We calculate the Fermi velocities of 17 crystals of three elements with r2SCAN+SOC, using the unnamed plane-wave code, and collect the results in the table below. The structures come from an earlier relaxation with PBEsol, not with the method used here. The mean atomic mass is not a result of the calculations. It follows directly from the formula.

| crystal | structure | mean atomic mass (u) | mean Fermi velocity (×10⁵ m/s) |
|---|---|---|---|
| Al2BiP | R-3m | 73.5 | 9.3 |
| Al2CuAg | P-6m2 | 56.3 | 9.0 |
| Zr2CN | P4/mmm | 52.1 | 8.6 |
| TaW2Mo | P2/m | 161.1 | 7.5 |
| TaWMo2 | Heusler | 139.2 | 7.3 |
| Zn2SbI | P-6m2 | 94.9 | 6.7 |
| TaNbW2 | P2/m | 160.4 | 5.7 |
| GePb2C | R3m | 124.8 | 5.0 |
| Zn2PI | P-6m2 | 72.2 | 4.9 |
| TaNbN2 | P-6m2 | 75.5 | 4.5 |
| ZrTaW2 | P2/m | 160.0 | 4.3 |
| NbAlMo | P3m1 | 71.9 | 4.3 |
| Ta2RuW | P4/mmm | 161.7 | 4.0 |
| TiMoN2 | P-3m1 | 43.0 | 3.8 |
| ZrTaCu | I4mm | 111.9 | 3.4 |
| TiAlRu2 | Heusler | 69.2 | 3.4 |
| InCuO2 | P3m1 | 52.6 | 1.8 |

The Fermi velocity is highest for Al2BiP, at 9.3 ×10⁵ m/s, and lowest for InCuO2, at 1.8 ×10⁵ m/s. The mean atomic mass goes up and down with no clear dependence on the Fermi velocity.